Screening of films that contain cobalt: work function, density of states near the Fermi level and maximum atomic spin moment

Listed below are the work function, density of states near the Fermi level and maximum atomic spin moment of 13 films that contain cobalt, as obtained from calculations at the r2SCAN level with the unnamed plane-wave code. Structural relaxation was carried out beforehand with a different method, PBEsol.

```
crystal             crystal structure                     film  work function (eV)  DOS within 0.2 eV of the Fermi level (states/eV per atom)  max. spin moment of an atom (μB)
CoCu(001)                        P2/m                   18.2 Å                4.89                                                      0.506                             1.940
CoCu3(001)                       Cmcm                    5.3 Å                4.65                                                      0.508                             1.977
FeCoB(110)                       Fmmm                    5.3 Å                4.15                                                      0.562                             2.848
Mn3Co3Br2F10(100)                   –  10 Å, Br at the surface                5.35                                                      0.187                             4.232
Mn2FeCoPd2Si2(110)                  –   8 Å, Co at the surface                4.53                                                      0.409                             3.954
CoCu2(110)                       C2/m                    9.4 Å                4.19                                                      0.544                             2.044
CrCoSi2(001)                     P2_1                    9.0 Å                3.93                                                      0.448                             2.950
CoRh(100)                           –   8 Å, Co at the surface                5.04                                                      0.912                             2.201
CoAg(11-20)                   WC type                    9.3 Å                4.23                                                      0.609                             1.999
CoNiRh2(001)                        –   8 Å, Ni at the surface                4.68                                                      1.099                             2.175
Mn4Fe9Co2(001)                      –  13 Å, Co at the surface                4.21                                                      0.826                             2.975
MnFeCo4(001)                        –   8 Å, Mn at the surface                4.85                                                      0.784                             3.575
FeCo2Pt(110)                     Pmmm                    8.4 Å                5.00                                                      0.806                             3.119
```

No consistent tendency in the maximum atomic spin moment can be read from the density of states near the Fermi level for this set of crystals. Among the crystals in the table, CoNiRh2(001) has the highest density of states near the Fermi level, at 1.099 states/eV per atom, and Mn3Co3Br2F10(100) has the lowest density of states near the Fermi level, at 0.187 states/eV per atom.